We use SIESTA 5.4.2 with vdW-DF-cx to calculate the volume per atom and density of 13 crystals that contain vanadium. The table shows the results. The mean atomic mass does not come from the calculations. It follows directly from the chemical formula.

```
crystal           volume per atom (Å³)  density (g/cm³)  mean atomic mass (u)
VAl (Cmmm)                       14.05            4.605                 38.96
VB2 (P6/mmm)                      7.81            5.142                 24.19
VSi2 (P6_422)                    12.72            4.660                 35.70
VPtTe2S2 (P2/m)                  21.82            7.172                 94.22
VS2 (CdI2 type)                  16.56            3.847                 38.35
Ti2VMoSi4 (Pmm2)                 14.28            5.161                 44.37
VInAs2I2 (Cm)                    28.38            5.553                 94.90
VWS4 (Cm)                        17.07            5.886                 60.50
NbV (Cmmm)                       15.49            7.710                 71.92
TaV3Si3Ge (Pm)                   14.12            7.213                 61.33
VW2MoS8 (Pmm2)                   17.38            6.138                 64.25
TaV (Cmmm)                       15.63           12.321                115.95
VSbCl (P3m1)                     20.99            5.489                 69.38
```

Crystals with a higher mean atomic mass tend to have a larger volume per atom as well. TaV3Si3Ge does not follow this trend. Its mean atomic mass is higher than that of VS2 (61.33 u against 38.35 u), but its volume per atom is smaller (14.12 Å³ against 16.56 Å³). Of all the crystals here, VInAs2I2 shows the largest volume per atom, at 28.38 Å³, while VB2 shows the smallest volume per atom, at 7.81 Å³.